**Comparison of crystals that contain oxygen by band gaps**

The table lists the band gaps of 9 crystals that contain oxygen, calculated with DD-PBE0 in VASP. Before these calculations, the geometries were relaxed with HSE06. The mean atomic mass requires no calculation, since the formula alone fixes it.

```
crystal	structure	mean atomic mass (u)	band gap (eV)
Ba2ZrTiO6	P4/mmm	51	3.4
WO3	P6/mmm	58	1.5
BaSr2CaSb2O	I4mm	87	1.6
BaCa3Sb2O	I4mm	74	1.5
PbTiO3	P4mm	61	3.1
TiSnO4	I-4m2	38	4.2
LaAlO3	R-3c	43	5.9
CuScO2	R-3m	35	3.7
NbAlO4	C2/m	31	6.1
```

The band gap broadly decreases as the mean atomic mass increases across the table. The trend does not hold for LaAlO3 relative to CuScO2. The mean atomic mass is higher for LaAlO3 (43 u) than for CuScO2 (35 u), while the band gap is larger for LaAlO3 (5.9 eV) than for CuScO2 (3.7 eV). A mean band gap of 2.2 eV is found for the 3 crystals that contain barium, compared with 4.1 eV for all others.

Calculations of this kind do not show whether all of these crystals can be made, and some of them exist only on paper.